# Density of states near the Fermi level and work function for films that contain titanium

The table holds calculated density of states near the Fermi level and work function. It covers 13 films that contain titanium. The method is r2SCAN, and the program is the unnamed code. Geometries were taken from a PBEsol relaxation done beforehand.

| crystal | crystal structure | film | DOS within 0.2 eV of the Fermi level (states/eV per atom) | work function (eV) |
|---|---|---|---|---|
| ZrTi2N3(110) | I4/mmm | 8.7 Å | 0.470 | 2.301 |
| Ti2CN(010) | C2/m | 7.5 Å | 0.342 | 3.527 |
| LaTiGe2(001) | Cmcm | 8.3 Å | 0.993 | 3.390 |
| TiMo(100) | Cmmm | 7.8 Å | 1.166 | 3.625 |
| TiWSi2Ge2(110) | F222 | 8.2 Å | 0.523 | 4.274 |
| Ti3SO5(110) | – | 10 Å, S at the surface | 0.120 | 6.041 |
| TiNbO4(100) | – | 13 Å, O at the surface | 0.429 | 4.744 |
| TiTaCN(11-20) | R3m | 4.6 Å | 0.437 | 3.812 |
| ZrTi3CrN5(110) | I4mm | 8.6 Å | 0.326 | 2.719 |
| TiO(10-11) | – | 7 Å, O at the surface | 0.434 | 3.469 |
| Ti3Nb3Bi2(10-10) | R32 | 6.5 Å | 0.814 | 3.667 |
| Hf4TiN5(110) | I4/mmm | 4.5 Å | 0.457 | 2.732 |
| Ti4HgPbC2(11-20) | P-6m2 | 6.3 Å | 0.884 | 3.610 |

In this table, work function and density of states near the Fermi level show no clear relation. The work function ranges from 2.301 eV for ZrTi2N3(110) to 6.041 eV for Ti3SO5(110). The 3 crystals that contain oxygen have a mean work function of 4.751 eV. The others have a mean of 3.366 eV.